The following table holds volume per atom, formation energy, lattice parameter c and band gap of 9 crystals of space group Cm, as computed with HSE06 in the unnamed code.

| crystal | volume per atom (Å³) | formation energy (eV/atom) | c (Å) | band gap (eV) |
|---|---|---|---|---|
| In2BAsP2 | 20.9 | −0.1025 | 5.655 | 0.7 |
| In6Sb3PN2 | 26.3 | 0.1988 | 7.256 | 0.0 |
| GaIn2AsP2 | 24.7 | −0.3768 | 5.837 | 1.2 |
| In6Bi2Sb3P | 34.4 | −0.1533 | 7.959 | 0.0 |
| AlIn2AsP2 | 24.6 | −0.4522 | 5.822 | 1.7 |
| ThZrTiO6 | 13.7 | −3.5812 | 7.131 | 5.0 |
| Ga4SbAs3 | 24.4 | −0.3733 | 7.081 | 0.5 |
| In6Sb3As2P | 31.2 | −0.2540 | 7.714 | 0.0 |
| Li3AlGa2O6 | 10.6 | −2.1198 | 5.465 | 2.8 |

The band gap and the formation energy tend to move in opposite directions: a larger band gap usually comes with a lower formation energy. Compare In2BAsP2 with In6Sb3As2P: the band gap of In2BAsP2 is larger (0.7 eV against 0.0 eV), and still its formation energy is higher, at −0.1025 eV/atom against −0.2540 eV/atom. For the 6 entries that contain indium, the mean band gap comes to 0.6 eV. The other entries give 2.8 eV.